Below are 13 crystals that contain aluminium. For each one the table gives the formation energy and volume per atom, as calculated with r2SCAN+D4 in the unnamed code.

| crystal | formation energy (eV/atom) | volume per atom (Å³) |
|---|---|---|
| Ga3AlN4 (C2/m) | −0.566 | 9.0 |
| Al2GaInO6 (R3) | −2.627 | 9.7 |
| Na2Al3AgO6 (C2/m) | −2.552 | 9.8 |
| AlGa3O6 (Cm) | −2.440 | 10.1 |
| NaAl3Ag2O6 (C2/m) | −2.319 | 10.1 |
| AlIn3O6 (Cm) | −2.101 | 12.0 |
| Al2In3N5 (I-4m2) | −0.683 | 13.2 |
| Al5Ga3As4N4 (Cm) | −0.314 | 16.5 |
| AlGa4InP6 (R3) | −0.512 | 20.9 |
| AlGaIn2P4 (Cm) | −0.484 | 22.7 |
| Al2In3P5 (I-4m2) | −0.496 | 23.3 |
| AlGaTeS2 (Cc) | −0.903 | 25.4 |
| AlGaTe5 (I-4) | −0.337 | 31.9 |

On the whole, formation energy and volume per atom go together here: where the formation energy is higher, the volume per atom is usually larger too. Exceptions exist. For Al5Ga3As4N4, the formation energy is −0.314 eV/atom and the volume per atom 16.5 Å³, for AlGaTeS2 they are −0.903 eV/atom and 25.4 Å³, so the formation energy of Al5Ga3As4N4 is higher while its volume per atom is smaller.